The following table gathers 7 crystals of space group P-6m2 that contain sulfur, together with their densities of states near the Fermi level as calculated at the PBEsol level in Quantum ESPRESSO 7.5. All calculations start from structures that were relaxed with PBE+D3(BJ) in a previous step. The mean atomic mass is included for comparison. It follows from the formula rather than from any calculation.

```
crystal   mean atomic mass (u)  DOS within 0.2 eV of the Fermi level (states/eV per atom)
NbSeS                     68.0                                                      0.896
VReS4                     60.9                                                      0.868
TaSeS                     97.3                                                      0.790
NbMoS4                    52.8                                                      0.429
TaMoS4                    67.5                                                      0.390
ReWTe2S2                 114.9                                                      0.352
VMoS4                     45.9                                                      0.327
```

- The mean atomic mass and the density of states near the Fermi level do not appear to be related in any clear way for these crystals.
- NbSeS and TaMoS4 have nearly equal mean atomic masses, 68.0 u and 67.5 u, yet quite different densities of states near the Fermi level, 0.896 states/eV per atom and 0.390 states/eV per atom.
- Of all the crystals here, NbSeS has the highest density of states near the Fermi level (0.896 states/eV per atom), while VMoS4 has the lowest (0.327 states/eV per atom).